Table of density of states near the Fermi level and volume per atom for a set of crystals of space group P4/nmm

For 10 crystals of space group P4/nmm, the density of states near the Fermi level and volume per atom have been calculated with WC, using SIESTA. The results are collected in the table below. The mean atomic mass listed in the table is not a result of the calculations but follows directly from the chemical formula. It remains outside the scope of such calculations to show whether all these crystals can be made, and some are known only on paper.

\begin{tabular}{lrrr}
\hline
crystal & DOS within 0.2 eV of the Fermi level (states/eV per atom) & mean atomic mass (u) & volume per atom (Å³) \\
\hline
NaInSi & 0.164 & 55 & 24.561 \\
NaZnSb & 0.077 & 70 & 23.731 \\
AlAuTeSe & 0.257 & 108 & 22.850 \\
LaZn2SnAs & 0.349 & 93 & 21.736 \\
BaNiS2 & 0.479 & 65 & 20.840 \\
LaZn2AlAs & 0.315 & 74 & 19.939 \\
TiCd & 0.607 & 80 & 18.052 \\
LiTi & 0.896 & 27 & 17.847 \\
TiAg & 0.467 & 78 & 16.631 \\
Ta2CN & 0.344 & 97 & 10.798 \\
\hline
\end{tabular}

Of the crystals in the table, LiTi has the highest density of states near the Fermi level, at 0.896 states/eV per atom, and NaZnSb the lowest, at 0.077 states/eV per atom. In general, the higher the density of states near the Fermi level, the smaller the volume per atom, with some exceptions. One departure from the trend concerns BaNiS2 and Ta2CN. With a density of states near the Fermi level of 0.479 states/eV per atom, BaNiS2 lies above Ta2CN at 0.344 states/eV per atom, but its volume per atom, 20.840 Å³, is larger than that of Ta2CN, 10.798 Å³. For the 3 entries that contain titanium, the mean density of states near the Fermi level amounts to 0.657 states/eV per atom, as against 0.284 states/eV per atom for the remainder. LaZn2SnAs and Ta2CN show that a similar density of states near the Fermi level need not imply a similar volume per atom: their densities of states near the Fermi level are 0.349 states/eV per atom and 0.344 states/eV per atom, their volumes per atom 21.736 Å³ and 10.798 Å³.